Point defects in crystals that contain germanium compared by change in volume per atom and distance to the site's neighbours

Each of the 14 point defects in crystals that contain germanium in the table has its change in volume per atom and distance to the site's neighbours listed, as calculated with PBE in GPAW.

| crystal | crystal structure | defect | change in volume (%) | mean distance to neighbours (Å) |
|---|---|---|---|---|
| SiGe5N8 | I-4 | 20% Bi | 10.374 | 2.127 |
| CoGe | P2_13 | 25% Cu | 4.053 | 2.689 |
| Si2GeC | P3m1 | P-doped, cell of 36 atoms | 3.506 | 2.408 |
| GeSiC2 | P-4m2 | Bi-doped, cell of 32 atoms | 2.810 | 2.196 |
| SiGe3 | R3m | Sb-doped, cell of 28 atoms | 2.792 | 2.670 |
| Si5Ge7 | P3m1 | Bi-doped, cell of 36 atoms | 2.718 | 2.733 |
| SiGe2Sn | Pm | In-doped, cell of 24 atoms | 2.476 | 2.623 |
| Si5Ge6Sn | P31m | Sb-doped, cell of 36 atoms | 1.562 | 2.686 |
| Si5GeN8 | R-3m | 6.25% C | 1.063 | 1.944 |
| W3Si5Ge | Fmm2 | Ga-doped, cell of 27 atoms | 0.721 | 2.683 |
| SiGe2 | C2/m | 25% Mn | 0.627 | 2.438 |
| Si11Ge | C2 | Ga-doped, cell of 36 atoms | 0.560 | 2.427 |
| W4Si7Ge | Amm2 | Zn-doped, cell of 24 atoms | 0.557 | 2.668 |
| Si2GeSn | Pmm2 | Ga-doped, −2.4% biaxial strain in the (001) plane, cell of 32 atoms | 0.466 | 2.514 |

Sorting the crystals by change in volume per atom leaves the distances to the site's neighbours without a clear trend. Bi-doped Si5Ge7 tops the table in distance to the site's neighbours with 2.733 Å, while Si5GeN8 with 6.25% C comes last with 1.944 Å.